Here are the density, formation energy and band gap of 10 crystals of space group I4mm, as obtained from LDA calculations with CP2K.

| crystal | density (g/cm³) | formation energy (eV/atom) | band gap (eV) |
|---|---|---|---|
| InCuBi | 9.9 | 0.20 | 0.000 |
| Cd4SnTe2S3 | 6.6 | −0.40 | 0.000 |
| LaGa3Cu | 7.5 | −0.59 | 0.000 |
| Mg4SnTe2S3 | 4.3 | −0.95 | 0.000 |
| YScBN3 | 4.6 | −1.07 | 0.000 |
| YScInN3 | 6.4 | −1.47 | 0.481 |
| YScGaN3 | 5.8 | −1.51 | 0.517 |
| MgSnO2 | 4.4 | −1.94 | 1.763 |
| Mg3PbO4 | 4.4 | −2.02 | 2.372 |
| TiSnPb2O6 | 9.0 | −2.06 | 2.325 |

Of these crystals, 3 contain oxygen. Their mean band gap is 2.153 eV, while the others have a mean of 0.143 eV. There is a tendency for the band gap to be smaller where the formation energy is higher. Mg3PbO4 has a higher formation energy than TiSnPb2O6 (−2.02 eV/atom vs. −2.06 eV/atom), yet the band gap of Mg3PbO4 is larger: 2.372 eV vs. 2.325 eV.